Computed minimum direct gap, electron affinity and ionisation energy across single layers

This table gathers calculated values of minimum direct gap, electron affinity and ionisation energy for 8 single layers. The calculations used HSE06@PBE and were run in GPAW. Before the calculations, the structures were relaxed using PBEsol.

\begin{tabular}{lrrr}
\hline
crystal & minimum direct gap (eV) & electron affinity (eV) & ionisation energy (eV) \\
\hline
HfSn3Se6S2 & 0.956 & 5.627 & 6.6 \\
MoS3 & 1.674 & 5.292 & 6.4 \\
GaIn5Te6 & 2.337 & 3.550 & 5.7 \\
CdSe & 2.414 & 4.473 & 5.5 \\
InI & 2.542 & 2.481 & 5.0 \\
Mg2SnBr6 & 3.994 & 3.004 & 6.7 \\
AlBN2 & 4.639 & 1.680 & 6.3 \\
CaI2 & 5.795 & 2.200 & 7.3 \\
\hline
\end{tabular}

At the two ends of the minimum direct gap range sit CaI2, with 5.795 eV, and HfSn3Se6S2, with 0.956 eV. As a general tendency, the minimum direct gap is smaller in crystals whose electron affinity is larger. Compare CdSe and GaIn5Te6: the electron affinity is larger for CdSe (4.473 eV against 3.550 eV), while the minimum direct gap of CdSe is larger (2.414 eV against 2.337 eV).